Calculated with PET-MAD-S 1.6 in UPET 0.3.1: distance to the site's neighbours and change in volume per atom of 16 point defects in crystals that contain magnesium.

| crystal | crystal structure | defect | mean distance to neighbours (Å) | change in volume (%) |
|---|---|---|---|---|
| Mg2AlIn | P2/m | Sn-doped, cell of 32 atoms | 3.17 | 1.29 |
| Mg2ZnCdTe4 | P1 | Sb-doped, cell of 32 atoms | 3.01 | 2.94 |
| CaMg2Sb2 | P-3m1 | 16.7% Ge | 2.88 | −2.30 |
| MgCd2S3 | Pmn2_1 | 16.7% Sb | 2.78 | 4.61 |
| MgAu2Sn2Pb | R3m | 25% Ge | 2.77 | −2.45 |
| Mg6ZnO7 | R-3m | 14.3% Cl | 2.69 | 19.64 |
| MgAl2Se2S2 | I4_1md | 12.5% Cl | 2.69 | 0.95 |
| MgZn | P6_3/mmc | 5.56% Al | 2.69 | 0.60 |
| Mg2AsCl | P3m1 | Si-doped, −1.2% biaxial strain in the (0001) plane, cell of 36 atoms | 2.57 | 0.62 |
| MgZn3Se3S | Pm | Ga-doped, cell of 32 atoms | 2.45 | 0.42 |
| MgZnAl4O8 | F-43m | Cl-doped, cell of 28 atoms | 2.33 | 4.64 |
| MgO | wurtzite | In-doped, cell of 36 atoms | 2.08 | 2.18 |
| MgNiH2 | P4/mmm | 25% Zn, +1% biaxial strain in the (001) plane | 2.06 | 7.64 |
| MgZn2CdO4 | Pmm2 | In-doped, −3% biaxial strain in the (100) plane, cell of 32 atoms | 2.06 | −0.25 |
| Mg2ZnCdO4 | Cm | Ga-doped, cell of 32 atoms | 2.05 | −1.88 |
| MgAl3B8 | P6/mmm | 3.12% C | 1.69 | −0.34 |

The distance to the site's neighbours ranges from 1.69 Å for MgAl3B8 with 3.12% C to 3.17 Å for Sn-doped Mg2AlIn. No clear link between change in volume per atom and distance to the site's neighbours appears here. Averaged over the 5 crystals that contain oxygen, the distance to the site's neighbours comes to 2.24 Å. Over the others it comes to 2.61 Å.